Mean nearest-neighbour distance and elastic constant C12 of crystals that contain germanium

This table holds calculated values of the mean nearest-neighbour distance and elastic constant C12 for 13 crystals that contain germanium. All calculations used PET-OMat-S+D3(BJ) and were run in UPET 0.3.1.

| crystal | structure | mean nearest-neighbour distance (Å) | C12 (GPa) |
|---|---|---|---|
| GeO2 | P4_12_12 | 1.766 | 7.6 |
| LiGeBS4 | I-4 | 2.035 | 17.6 |
| Cu2GeCl6 | R-3 | 2.231 | 21.2 |
| SrGaGeH | P3m1 | 2.118 | 28.7 |
| SiGeP2 | P3m1 | 2.290 | 33.6 |
| GeSnSe3S | P3m1 | 2.614 | 44.0 |
| Ba6GeO8 | Fm-3m | 2.390 | 45.8 |
| Ge3SeS5 | P3m1 | 2.434 | 47.8 |
| GeSn5C4 | I-4 | 2.241 | 55.0 |
| Ge3Sn3N8 | P-6 | 1.908 | 58.4 |
| HfGe5N8 | R-3m | 1.946 | 102.6 |
| Ge5SnN8 | R-3m | 1.948 | 109.7 |
| Ge3N4 | I-43d | 1.853 | 150.0 |

No clear tendency links the mean nearest-neighbour distance to the elastic constant C12 in this table. Ge3N4 has the highest elastic constant C12 in the table, 150.0 GPa, and GeO2 the lowest, 7.6 GPa. The mean elastic constant C12 is 105.2 GPa among the 4 crystals that contain nitrogen and 33.5 GPa among all others.